**Copper interstitials: calculated defect formation energy and maximum shift of a host atom**

The following table summarises the defect formation energy and maximum shift of a host atom obtained so far for 9 copper interstitials. Every value comes from a calculation with PET-OMat-S+D3(BJ), run in UPET.

```
crystal    crystal structure                                                                       defect  defect formation energy (eV)  max. shift of a host atom (Å)
SiC                   P6_3mc                                            Cu interstitial, cell of 49 atoms                          4.87                           0.12
Mg3ICl5                 P31m                                            Cu interstitial, cell of 28 atoms                          3.34                           0.21
SiSnC2                P6_3mc                                            Cu interstitial, cell of 33 atoms                          3.32                           0.13
MgZn3S4                 P3m1                                            Cu interstitial, cell of 33 atoms                          1.87                           0.14
WMoSe4                 P-6m2                                            Cu interstitial, cell of 25 atoms                          1.53                           0.23
Mo2Te2SeS               P3m1                                            Cu interstitial, cell of 25 atoms                          1.12                           0.09
WMoS4                   Pmma                                            Cu interstitial, cell of 25 atoms                          0.90                           0.19
Hf2TiS6                 C2/m                                            Cu interstitial, cell of 28 atoms                         -0.08                           0.13
ZrS2               CdI2 type  Cu interstitial, −4.5% biaxial strain in the (0001) plane, cell of 28 atoms                         -0.33                           0.11
```

The maximum shift of a host atom ranges from 0.09 Å for the Cu interstitial in Mo2Te2SeS up to 0.23 Å for the Cu interstitial in WMoSe4. We see no clear relation between the maximum shift of a host atom and the defect formation energy in this table. The defect energies are for neutral defects, taking the pure elements as the reservoir for the atoms that are added or removed.